Computed ionisation energy and minimum direct gap of sheets that contain oxygen

Calculations with PBE+D3(BJ) in GPAW gave the ionisation energy and minimum direct gap shown here. The table contains 8 sheets that contain oxygen.

```
crystal                 form  ionisation energy (eV)  minimum direct gap (eV)
NiPtO4          single layer                    7.33                     0.62
Hg6Si2O7        single layer                    5.62                     2.26
Si2CO2              3 layers                    7.21                     2.72
YIO                 3 layers                    6.25                     3.72
Ge2CO2              5 layers                    7.42                     1.43
Hg2SiO4             2 layers                    6.70                     2.99
PtO2      parallel, O over O                    6.90                     2.01
AsPO4               3 layers                    8.67                     4.22
```

The ionisation energy varies without a clear pattern when the crystals are compared by minimum direct gap.